Calculated band gap, ionisation energy and electron affinity of films with (11-20) faces

This section treats 12 films with (11-20) faces. The table gives their band gap, ionisation energy and electron affinity, each computed with LDA in CP2K 2026.2. All structures enter these calculations after a prior relaxation with r2SCAN.

| crystal | crystal structure | film | band gap (eV) | ionisation energy (eV) | electron affinity (eV) |
|---|---|---|---|---|---|
| CaZrNi2Sb2(11-20) | R3m | 8.7 Å | 0.2 | 3.995 | 3.808 |
| La2SO2(11-20) | P-3m1 | 6.0 Å | 2.1 | 4.100 | 2.032 |
| ScTlS2(11-20) | P6_3/mmc | 9.3 Å | 1.3 | 4.557 | 3.256 |
| Ga3In2SbAs4(11-20) | R3m | 8.4 Å | 0.9 | 4.955 | 4.044 |
| SiSn(11-20) | wurtzite | 6.3 Å, H-capped | 2.0 | 5.078 | 3.106 |
| InBP2(11-20) | P3m1 | 3.6 Å | 0.8 | 5.442 | 4.607 |
| ZnCdHgTe3(11-20) | P3m1 | 4.5 Å | 1.9 | 5.486 | 3.563 |
| InAgSe2(11-20) | P3m1 | 8.6 Å | 0.7 | 5.607 | 4.941 |
| GaAgO2(11-20) | R-3m | 6.0 Å | 0.8 | 5.808 | 5.024 |
| AlInO3(11-20) | R3m | 9.7 Å | 1.3 | 6.001 | 4.741 |
| ZnS(11-20) | R3m | 5.7 Å | 2.6 | 6.205 | 3.655 |
| La2ZnNiO6(11-20) | R-3 | 11.0 Å | 0.5 | 6.367 | 5.877 |

The band gap and the electron affinity largely run against each other: where the band gap is larger, the electron affinity is usually smaller. GaAgO2(11-20) and CaZrNi2Sb2(11-20) depart from the trend. With a band gap of 0.8 eV, GaAgO2(11-20) exceeds CaZrNi2Sb2(11-20) (0.2 eV), yet the electron affinity of GaAgO2(11-20), 5.024 eV, is larger than that of CaZrNi2Sb2(11-20), 3.808 eV. ZnS(11-20) shows the largest band gap in the table (2.6 eV), while CaZrNi2Sb2(11-20) shows the smallest (0.2 eV).